## Calculated density, band gap and mean nearest-neighbour distance of crystals of space group P-3m1

The density, band gap and mean nearest-neighbour distance of 11 crystals of space group P-3m1 are shown below. They were computed with GPAW 26.7.0 at the r2SCAN+D3(BJ) level. The mean atomic mass depends only on the formula. The calculations do not affect it.

| crystal | density (g/cm³) | mean atomic mass (u) | band gap (eV) | mean nearest-neighbour distance (Å) |
|---|---|---|---|---|
| ZrTiS4 | 3.6 | 44.6 | 0.456 | 2.4934 |
| Al2TeSe | 3.9 | 65.1 | 1.273 | 2.5454 |
| ZrSn2S6 | 4.2 | 57.9 | 1.344 | 2.5654 |
| Zr3HfS8 | 4.4 | 59.1 | 1.167 | 2.5489 |
| SbS | 5.0 | 76.9 | 0.000 | 2.7321 |
| TaSnS4 | 5.6 | 71.3 | 0.000 | 2.5301 |
| ZrSn3Se8 | 5.7 | 89.9 | 0.416 | 2.7044 |
| GeSn3Se8 | 5.8 | 88.4 | 0.546 | 2.6359 |
| HfTi3Se8 | 5.8 | 79.5 | 0.000 | 2.5664 |
| Hf2TeSe3 | 7.6 | 120.2 | 0.000 | 2.7190 |
| TaPtSe4 | 8.6 | 115.3 | 0.000 | 2.5502 |

Averaged over the 4 crystals that contain zirconium, the band gap is 0.846 eV. Averaged over the others, it is 0.260 eV. Most crystals with a larger band gap show a lower density. The tendency does not hold for GeSn3Se8 and SbS. The band gap of GeSn3Se8 is larger: 0.546 eV against 0.000 eV. But its density is higher: 5.8 g/cm³ against 5.0 g/cm³. ZrSn2S6 is another exception. Its band gap of 1.344 eV is larger than that of ZrTiS4 (0.456 eV), yet its density of 4.2 g/cm³ is higher than the 3.6 g/cm³ of ZrTiS4.